Crystals of the WC type: density of states near the Fermi level, lattice parameter a and Fermi velocity

All entries are calculated values: the density of states near the Fermi level, lattice parameter a and Fermi velocity of 11 crystals of the WC type, computed with LDA using GPAW 26.7.0.

```
crystal  DOS within 0.2 eV of the Fermi level (states/eV per atom)  a (Å)  mean Fermi velocity (×10⁵ m/s)
BP                                                            0.31  2.975                            14.2
AlP                                                           0.32  3.512                            11.4
SiC                                                           0.28  2.830                            10.8
GaP                                                           0.40  3.536                            10.7
MoN                                                           0.52  2.825                             6.5
MoP                                                           0.38  3.192                             6.3
CuMo                                                          0.71  2.623                             5.8
MoC                                                           0.21  2.872                             5.8
MoGe                                                          0.37  3.149                             4.3
MoB                                                           0.89  2.918                             4.3
TaC                                                           0.78  3.003                             3.9
```

Fermi velocity and lattice parameter a do not appear to be related in any clear way here.